## Table of net spin moments per atom for crystals of space group R-3m

Using GPAW 26.7.0 with PBEsol, we calculated the net spin moments per atom of 10 crystals of space group R-3m. The table summarises these values. The mean atomic mass is simply worked out from the formula, so it is not a result of the calculations.

| crystal | net moment per atom (μB) | mean atomic mass (u) |
|---|---|---|
| ZnFe2Co4Si | 1.247 | 55.1 |
| Fe6CuSn4 | 1.134 | 79.4 |
| Na2VMn3O8 | 0.701 | 27.8 |
| Fe6AgSn4 | 1.127 | 83.4 |
| Fe6AuSn4 | 1.150 | 91.5 |
| Ba3Mn2Se8 | 0.309 | 88.7 |
| CoCuW4 | 0.153 | 143.0 |
| Nb6Co7 | 0.076 | 74.6 |
| Al2Co5 | 0.895 | 49.8 |
| Mn2TeO | 0.000 | 63.4 |

The net spin moment per atom ranges from 0.000 μB for Mn2TeO up to 1.247 μB for ZnFe2Co4Si. The net spin moment per atom does not follow the mean atomic mass in any clear way across this table. For the 4 crystals that contain iron, the mean net spin moment per atom comes to 1.164 μB. The remaining crystals average 0.356 μB.